## Films that contain molybdenum: mean nearest-neighbour distance and work function

Below are PBEsol results for 10 films that contain molybdenum. The calculations were run in VASP and give the mean nearest-neighbour distance and work function of each crystal.

<table>
<tr><th>crystal</th><th>crystal structure</th><th>film</th><th>mean nearest-neighbour distance (Å)</th><th>work function (eV)</th></tr>
<tr><td>HfMoP(10-10)</td><td>P-62m</td><td>5.9 Å</td><td>2.533</td><td>4.08</td></tr>
<tr><td>Nb3Mo4(110)</td><td>C2/m</td><td>4.4 Å</td><td>2.504</td><td>4.35</td></tr>
<tr><td>RhMo(11-20)</td><td>WC type</td><td>4.1 Å</td><td>2.531</td><td>4.58</td></tr>
<tr><td>Pd2Pt4Mo3(001)</td><td>–</td><td>12 Å, Pd at the surface</td><td>2.695</td><td>5.18</td></tr>
<tr><td>WMo2(010)</td><td>–</td><td>9 Å, Mo at the surface</td><td>2.656</td><td>4.79</td></tr>
<tr><td>NbW2Mo(010)</td><td>Cmm2</td><td>9.0 Å</td><td>2.692</td><td>4.70</td></tr>
<tr><td>NaMoO2(11-20)</td><td>R-3m</td><td>8.5 Å</td><td>2.100</td><td>2.44</td></tr>
<tr><td>WMo2Si6(001)</td><td>C222</td><td>19.8 Å</td><td>2.519</td><td>4.27</td></tr>
<tr><td>Ag2Pt4Mo3(001)</td><td>–</td><td>12 Å, Ag at the surface</td><td>2.712</td><td>4.74</td></tr>
<tr><td>W2Mo3(100)</td><td>C2/m</td><td>7.0 Å</td><td>2.609</td><td>4.22</td></tr>
</table>

Of all crystals listed, Ag2Pt4Mo3(001) has the largest mean nearest-neighbour distance (2.712 Å). NaMoO2(11-20) has the smallest mean nearest-neighbour distance (2.100 Å). In this table, mean nearest-neighbour distance and work function mostly rise together. A few crystals may depart from this.

The trend does not hold for HfMoP(10-10) and Nb3Mo4(110). HfMoP(10-10) has a larger mean nearest-neighbour distance than Nb3Mo4(110) (2.533 Å and 2.504 Å). Its work function of 4.08 eV is still smaller than the 4.35 eV of Nb3Mo4(110). Another exception is found for W2Mo3(100) and RhMo(11-20). The mean nearest-neighbour distance of W2Mo3(100) is larger, at 2.609 Å compared with 2.531 Å for RhMo(11-20). Yet the work function of W2Mo3(100) is smaller, at 4.22 eV compared with 4.58 eV.